### Computed maximum atomic spin moments in crystals that contain manganese

We calculated the maximum atomic spin moments of 8 crystals that contain manganese with v2-sregTM in VASP and give the results in the table. The crystal structures were relaxed beforehand with r2SCAN, a different method from the one used for these values. The column for mean atomic mass is taken from the formula alone.

```
crystal            max. spin moment of an atom (μB)  mean atomic mass (u)
Mn4Ga5Ni (P4/mmm)                              2.67                    63
Mn4In5Ni (P4/mmm)                              3.50                    85
La2MnGaO6 (R-3)                                3.59                    50
Mn3GaCo4 (I4/mmm)                              2.81                    59
MnGa4 (Im-3m)                                  0.90                    67
LaMnO3 (R-3c)                                  3.66                    48
Mn3GaCo4 (P4/mmm)                              2.88                    59
Mn4Al5Ni (P4/mmm)                              2.47                    41
```

Knowing the mean atomic mass of a crystal in this set says little about its maximum atomic spin moment. No crystal here has a maximum atomic spin moment above that of LaMnO3, which is 3.66 μB, and none has one below that of MnGa4, which is 0.90 μB. The series Mn4Al5Ni 2.47 μB, Mn4Ga5Ni 2.67 μB, Mn4In5Ni 3.50 μB differs in one element only, taken from successive rows of one group. The maximum atomic spin moment rises throughout.